**Computed electron affinity and ionisation energy of selected films that contain oxygen**

Using the unnamed code with r2SCAN, the electron affinity and ionisation energy of 11 films that contain oxygen were calculated, and they are listed in the following table. The crystal structures had been relaxed with PBE before these calculations.

| crystal | crystal structure | film | electron affinity (eV) | ionisation energy (eV) |
|---|---|---|---|---|
| KSbO3(11-20) | R-3 | 8.2 Å | 3.848 | 6.6 |
| SrCaTi2O6(100) | I-42m | 5.5 Å | 2.299 | 5.9 |
| NaNbO3(10-11) | R-3 | 4.5 Å | 2.489 | 6.8 |
| Ni2O3(0001) | R-3c | 8.8 Å | 4.882 | 5.5 |
| Mg2ZnO3(001) | Immm | 4.5 Å | 3.155 | 4.1 |
| InCuO2(11-20) | R3m | 7.0 Å | 4.665 | 4.7 |
| MgCoO2(100) | Pmn2_1 | 8.2 Å | 3.101 | 4.0 |
| HfWO4(100) | Pmn2_1 | 4.6 Å | 2.507 | 2.6 |
| TiWO5(100) | Pmn2_1 | 9.5 Å | 5.389 | 6.9 |
| HgSnCO(11-20) | R3m | 7.2 Å | 4.652 | 5.5 |
| In2CO(11-20) | R3m | 9.2 Å | 4.726 | 4.8 |

In this table, the ionisation energy and the electron affinity show no clear relation. The ionisation energy is almost equal for NaNbO3(10-11) and TiWO5(100), at 6.8 eV and 6.9 eV, while the electron affinity differs clearly, at 2.489 eV and 5.389 eV.